## Crystals of space group Cm that contain nitrogen: band gaps

The band gaps of 8 crystals of space group Cm that contain nitrogen were computed at the PBE level with CP2K. The table below collects the results. The crystal structures had been relaxed with LDA before these calculations. The column for mean atomic mass was derived from the chemical formula, not calculated.

| crystal | band gap (eV) | mean atomic mass (u) |
|---|---|---|
| Al2InN3 | 2.081 | 35 |
| AlB5N6 | 4.630 | 14 |
| ScAl4InN6 | 2.759 | 29 |
| ZrHf5C3N3 | 0.000 | 88 |
| Al3In5P4N4 | 0.000 | 52 |
| ScAl2N3 | 3.817 | 23 |
| Al2Ga3InN6 | 2.046 | 38 |
| Zr6HfCN6 | 0.000 | 59 |

A larger band gap generally went together with a lower mean atomic mass.